Crystals that contain oxygen: density, effective electron mass, minimum optical phonon frequency and refractive index

We look at 6 crystals that contain oxygen. The table gives their density, effective electron mass, minimum optical phonon frequency and refractive index. The values were calculated in VASP 6.6.1 with PBEsol.

```
crystal,density (g/cm³),electron mass (mₑ),min. optical phonon at Γ (cm⁻¹),long-wavelength refractive index
LaVO4 (I4_1/amd),4.7,1.187,80.5,2.064
SrHfO3 (Imma),7.8,0.565,72.4,2.106
HfSi2O6 (C2),3.9,0.541,68.6,1.631
Si3GeO8 (P2/m),4.8,0.457,197.4,1.914
Si3SnO8 (P2/m),5.2,0.412,172.8,1.944
CsInO2 (P6_3/mmc),7.0,0.283,45.8,2.163
```

- The density ranges from 3.9 g/cm³ for HfSi2O6 to 7.8 g/cm³ for SrHfO3.
- The refractive index and the density mostly rise together. A crystal with a higher refractive index usually has a higher density.
- Not every pair follows the trend. Take LaVO4 and Si3GeO8, with a refractive index of 2.064 and 1.914. The density values are 4.7 g/cm³ and 4.8 g/cm³. So the density of LaVO4 is lower, against the trend.
- Take the 3 crystals that contain silicon. Their density is 4.6 g/cm³ on average. The remaining crystals average 6.5 g/cm³.